Electron affinity, ionisation energy and mean nearest-neighbour distance in a set of films with (100) faces

SIESTA was used with WC for all entries. The table holds electron affinity, ionisation energy and mean nearest-neighbour distance. It covers 9 films with (100) faces.

```
crystal          crystal structure                     film  electron affinity (eV)  ionisation energy (eV)  mean nearest-neighbour distance (Å)
NaZnSb(100)                 P4/nmm                    4.4 Å                    2.64                     3.2                                2.771
KAuS(100)                     Cmcm                   15.7 Å                    2.31                     4.3                                2.610
Mg5ZnO6(100)                     –  13 Å, Mg at the surface                    1.47                     4.9                                2.107
Mg3ZnCd2O6(100)                  –  13 Å, Cd at the surface                    4.27                     4.8                                2.106
ZnHgF4(100)                      –   10 Å, F at the surface                    5.93                     7.7                                2.063
LiCuO2(100)                   C2/m                   10.0 Å                    5.83                     6.0                                1.902
HfTiO4(100)                  I-4m2                    7.8 Å                    3.77                     6.7                                1.901
TiO2(100)                   rutile                    9.3 Å                    5.21                     7.6                                1.851
LaVO4(100)                I4_1/amd                    7.5 Å                    3.81                     6.9                                1.827
```

The top value of the mean nearest-neighbour distance belongs to NaZnSb(100): 2.771 Å. The bottom value belongs to LaVO4(100): 1.827 Å. The mean nearest-neighbour distance and the ionisation energy tend to move in opposite directions. A larger mean nearest-neighbour distance usually comes with a lower ionisation energy. ZnHgF4(100) and HfTiO4(100) break this trend. ZnHgF4(100) has the larger mean nearest-neighbour distance of the two, 2.063 Å against 1.901 Å. Yet its ionisation energy is higher: 7.7 eV against 6.7 eV.